### The change in volume per atom and maximum gap near the Fermi level of point defects in crystals that contain cadmium from calculation

Every value in the table below is a calculated one: VASP was used with r2SCAN to obtain the change in volume per atom and maximum gap near the Fermi level of 9 point defects in crystals that contain cadmium.

```json
[
  {"crystal": "CdSe", "crystal structure": "wurtzite", "defect": "12.5% Be", "change in volume (%)": -6.05, "max. gap near the Fermi level (eV)": 1.29},
  {"crystal": "CdCu2SnS4", "crystal structure": "I-42m", "defect": "Ga-doped, cell of 32 atoms", "change in volume (%)": -1.65, "max. gap near the Fermi level (eV)": 0.51},
  {"crystal": "MgZn2CdO4", "crystal structure": "Amm2", "defect": "Ag-doped, cell of 32 atoms", "change in volume (%)": -0.74, "max. gap near the Fermi level (eV)": 0.63},
  {"crystal": "CdS", "crystal structure": "rock salt", "defect": "6.25% Sb", "change in volume (%)": 1.12, "max. gap near the Fermi level (eV)": 0.24},
  {"crystal": "Cd6SeS5", "crystal structure": "Cm", "defect": "20% As", "change in volume (%)": 1.62, "max. gap near the Fermi level (eV)": 0.46},
  {"crystal": "CdAs2", "crystal structure": "I4_122", "defect": "Bi-doped, cell of 24 atoms", "change in volume (%)": 1.97, "max. gap near the Fermi level (eV)": 0.49},
  {"crystal": "CaCd2C3N6", "crystal structure": "C2/m", "defect": "8.33% O", "change in volume (%)": 2.96, "max. gap near the Fermi level (eV)": 2.57},
  {"crystal": "Mg6ZnCdO8", "crystal structure": "P2/m", "defect": "12.5% F", "change in volume (%)": 6.31, "max. gap near the Fermi level (eV)": 2.26},
  {"crystal": "ZnCdSnO4", "crystal structure": "Pmma", "defect": "12.5% Cl", "change in volume (%)": 7.21, "max. gap near the Fermi level (eV)": 0.36}
]
```

- ZnCdSnO4 with 12.5% Cl stands out with the largest change in volume per atom in the table (7.21 %), while the smallest change in volume per atom belongs to CdSe with 12.5% Be (-6.05 %).
- There is no obvious tendency connecting change in volume per atom and maximum gap near the Fermi level in this table, so one cannot be used to guess the other.
- The mean change in volume per atom is 4.26 % for the 3 crystals that contain oxygen and 0.00 % for all other crystals in the table.